Volume per atom and density for crystals that contain carbon

For 9 crystals that contain carbon we ran PET-OMat-S calculations in UPET. The table shows the resulting volume per atom and density. We list the mean atomic mass for reference. It is obtained from the formula alone.

```
crystal,structure,volume per atom (Å³),mean atomic mass (u),density (g/cm³)
Si4Ge2Sn3C5,Cm,15.70,48,5.09
NaCNO,R3m,14.83,16,1.82
Nb3VCN3,Pmm2,10.67,48,7.46
SiGe4C,Cm,19.53,55,4.69
HfTaNbC3,I4mm,11.69,81,11.57
Hf2WMo2C5,R-3m,11.21,79,11.75
TiMoC,I-4m2,12.97,52,6.65
HfSi2C3,P3m1,12.35,45,6.06
LiAgB2C2,P-3m1,8.88,27,5.00
```

On the whole, a higher mean atomic mass goes with a higher density in this table. Expect some exceptions. The tendency does not hold for SiGe4C and HfSi2C3. The mean atomic mass of SiGe4C is 55 u and that of HfSi2C3 is 45 u, but the density of SiGe4C (4.69 g/cm³) is lower than that of HfSi2C3 (6.06 g/cm³). For SiGe4C the larger volume per atom decides the comparison. At 19.53 Å³ against 12.35 Å³ for HfSi2C3, it ends up less dense than HfSi2C3 despite its heavier atoms. The mean density is 9.79 g/cm³ for the 3 crystals that contain hafnium and 5.12 g/cm³ for all others. Keep in mind that not every crystal listed here has necessarily been made. Some are known only from calculations, and these calculations cannot show whether they can be made.